For 9 niobium vacancies, the outward shift of the neighbours and density of states near the Fermi level were calculated with r2SCAN in VASP, and the table gathers the results.

```
crystal   crystal structure                                      defect  mean outward shift of neighbours (Å)  DOS within 0.4 eV of the Fermi level (states/eV per atom)
TaNbVC3                P3m1                Nb vacancy, cell of 23 atoms                                  0.02                                                      0.325
TaNb3N4               P-6m2  Nb vacancy (site 2 of 2), cell of 31 atoms                                  0.05                                                      0.266
Ti3NbC2                Imm2                Nb vacancy, cell of 23 atoms                                  0.04                                                      0.593
Nb3CN2                P-6m2  Nb vacancy (next to 6 N), cell of 23 atoms                                  0.11                                                      0.350
ZrNbC2                 R-3m                Nb vacancy, cell of 27 atoms                                  0.11                                                      0.240
ZrNbCN                 P3m1                Nb vacancy, cell of 35 atoms                                  0.11                                                      0.233
Nb3Sb                 Pm-3n                Nb vacancy, cell of 31 atoms                                  0.01                                                      0.630
Nb3Pt                 Pm-3n                Nb vacancy, cell of 31 atoms                                 -0.03                                                      0.926
Hf2NbCN2               P3m1                Nb vacancy, cell of 23 atoms                                  0.08                                                      0.170
```

Sorting the table by outward shift of the neighbours reveals a broad trend: crystals with a larger outward shift of the neighbours mostly have a lower density of states near the Fermi level. One pair that goes against it is the Nb vacancy in Nb3CN2 and the Nb vacancy in TaNb3N4. Although the Nb vacancy in Nb3CN2 has the larger outward shift of the neighbours, 0.11 Å compared with 0.05 Å, its density of states near the Fermi level of 0.350 states/eV per atom is higher than the 0.266 states/eV per atom of the Nb vacancy in TaNb3N4. Of all the crystals listed, the Nb vacancy in Nb3Pt has the highest density of states near the Fermi level (0.926 states/eV per atom) and the Nb vacancy in Hf2NbCN2 the lowest density of states near the Fermi level (0.170 states/eV per atom).